### Maximum shift of a host atom and maximum atomic spin moment of point defects in crystals that contain silicon

This section reports calculated values of the maximum shift of a host atom and maximum atomic spin moment for 9 point defects in crystals that contain silicon. All calculations were carried out in VASP at the PBEsol level.

| crystal | crystal structure | defect | max. shift of a host atom (Å) | max. spin moment of an atom (μB) |
|---|---|---|---|---|
| Ni6SiGe | P4/mmm | Ge vacancy, cell of 31 atoms | 0.053 | 0.1 |
| SiGeO4 | P2_1 | Si vacancy, cell of 23 atoms | 0.636 | 0.8 |
| Li2SiO3 | Cmc2_1 | Si vacancy, cell of 35 atoms | 0.777 | 0.7 |
| HfSiC2 | P3m1 | Si vacancy (site 2 of 3), cell of 35 atoms | 0.458 | 0.0 |
| MnSi | P2_13 | Mn vacancy, cell of 31 atoms | 0.168 | 1.1 |
| Si5CN8 | I-4 | Si vacancy (site 2 of 2), cell of 55 atoms | 0.086 | 0.4 |
| Li2MnSiO4 | I-42m | Si-on-Mn antisite, cell of 32 atoms | 0.354 | 4.4 |
| Si2GeN4 | Cc | N interstitial, cell of 29 atoms | 0.709 | 0.3 |
| Si | diamond | Si interstitial, cell of 33 atoms | 0.122 | 0.0 |

The maximum shift of a host atom and the maximum atomic spin moment do not appear to be related in any systematic way for these crystals. Separating out the 3 crystals that contain oxygen gives a mean maximum shift of a host atom of 0.589 Å for this subset and 0.266 Å for the others.